## Table of formation energy and maximum zone-centre phonon frequency without LO shift for crystals that contain magnesium

The table below lists the formation energy and maximum zone-centre phonon frequency without LO shift of 11 crystals that contain magnesium, all calculated with WC in SIESTA 5.4.2.

\begin{tabular}{lrrr}
\hline
crystal & structure & formation energy (eV/atom) & max. phonon at Γ, no LO shift (cm⁻¹) \\
\hline
MgGa2Sb2 & R-3m & -0.13 & 251 \\
MgHgPb2As4 & I-4 & 0.00 & 293 \\
MgGa2P2 & R-3m & -0.39 & 319 \\
CaMgAsI & Pmm2 & -0.99 & 343 \\
MgAlSi & P4/nmm & -0.05 & 358 \\
MgSc2S4 & spinel & -1.93 & 363 \\
MgHfSi & P6\_3/mmc & -0.19 & 394 \\
Mg2SnO4 & spinel & -2.32 & 685 \\
Mg2SiO4 & spinel & -2.86 & 792 \\
Mg2ZrSnO6 & P4/mmm & -2.18 & 862 \\
Mg3BN3 & P4/mmm & -1.04 & 1736 \\
\hline
\end{tabular}

At the top end of the maximum zone-centre phonon frequency without LO shift values sits Mg3BN3 with 1736 cm⁻¹. At the bottom end is MgGa2Sb2 with 251 cm⁻¹. Broadly, where the formation energy is higher, the maximum zone-centre phonon frequency without LO shift is lower. The trend does not hold for Mg3BN3 and Mg2SnO4. Although the formation energy of Mg3BN3 is higher (−1.04 eV/atom versus −2.32 eV/atom), its maximum zone-centre phonon frequency without LO shift (1736 cm⁻¹) is higher than that of Mg2SnO4 (685 cm⁻¹).